### Calculated band gap and formation energy of crystals of space group Cm that contain phosphorus

This table collects calculated band gap and formation energy for 12 crystals of space group Cm that contain phosphorus, obtained with PBE in VASP. Values of mean atomic mass follow from each formula and are not outputs of the calculations. These calculations do not show whether all of these crystals can be made, and some exist only on paper.

```
crystal,mean atomic mass (u),band gap (eV),formation energy (eV/atom)
B6PN5,13.8,1.356,-0.73
Al12Sb3As8P,55.0,1.269,-0.40
Al2Ga3BP6,38.3,1.222,-0.40
Ag10P2S8I3Cl,75.6,1.206,-0.23
Al2B4P5N,22.2,0.952,-0.39
AlGa4P4N,44.4,0.436,-0.37
In4B3P7,50.6,0.162,-0.03
Bi3P,164.5,0.000,0.09
Ga3InBiSb2P,100.9,0.000,-0.10
AlGaIn4As5P,80.1,0.000,-0.28
GaIn3As2P2,78.2,0.000,-0.25
Al2Sb6PN7,57.1,0.000,0.19
```

Of all entries, Al2Sb6PN7 has the highest formation energy, 0.19 eV/atom, and B6PN5 the lowest, -0.73 eV/atom. As a tendency, band gap and formation energy move in opposite directions across these crystals. In4B3P7 has a larger band gap than AlGaIn4As5P (0.162 eV against 0.000 eV), yet its formation energy is higher: -0.03 eV/atom against -0.28 eV/atom. For the 4 crystals that contain boron, the mean formation energy comes to -0.39 eV/atom. The remaining crystals average -0.17 eV/atom.